**Band gaps for a set of crystals that contain oxygen**

The table lists the band gaps of 16 crystals that contain oxygen, calculated with r2SCAN in the unnamed code. The geometries used here had been relaxed with PBE. The mean atomic mass is not a calculated result but follows from the formula.

| crystal | structure | mean atomic mass (u) | band gap (eV) |
|---|---|---|---|
| MnCoRu2O6 | R3 | 41.20 | 0.00 |
| Mn2P2O7 | C2/m | 25.80 | 2.78 |
| NaWH3O | P-1 | 37.64 | 0.00 |
| Sr2InCu3O7 | Pmmm | 45.59 | 0.00 |
| MgZn3Sn2O8 | Pm | 41.85 | 1.90 |
| Ba2SrSn3O9 | P4/mmm | 57.49 | 1.32 |
| Ba3SrZr4O12 | Im-3m | 52.82 | 3.72 |
| Sr4As2O | I4/mmm | 73.76 | 1.59 |
| TiSnPb2O6 | P4mm | 67.70 | 2.51 |
| SrNb2PbO6 | I-42m | 57.66 | 0.00 |
| Ba2YNi4O8 | Cmmm | 48.42 | 0.00 |
| La2NiSiO6 | P-1 | 46.06 | 2.64 |
| HfSiGeSnO8 | Cm | 43.83 | 2.86 |
| InCuO | Pma2 | 64.79 | 0.00 |
| BaCu2GeO4 | P-3m1 | 50.13 | 0.00 |
| ZrTiPb2O6 | P4mm | 64.95 | 2.84 |

HfSiGeSnO8 and ZrTiPb2O6 have nearly the same band gap (2.86 eV and 2.84 eV), but their mean atomic mass differs clearly: 43.83 u against 64.95 u. The band gap and the mean atomic mass show no clear relation in this table. For the 3 crystals that contain copper, the mean band gap is 0.00 eV. For the remaining crystals it is 1.70 eV.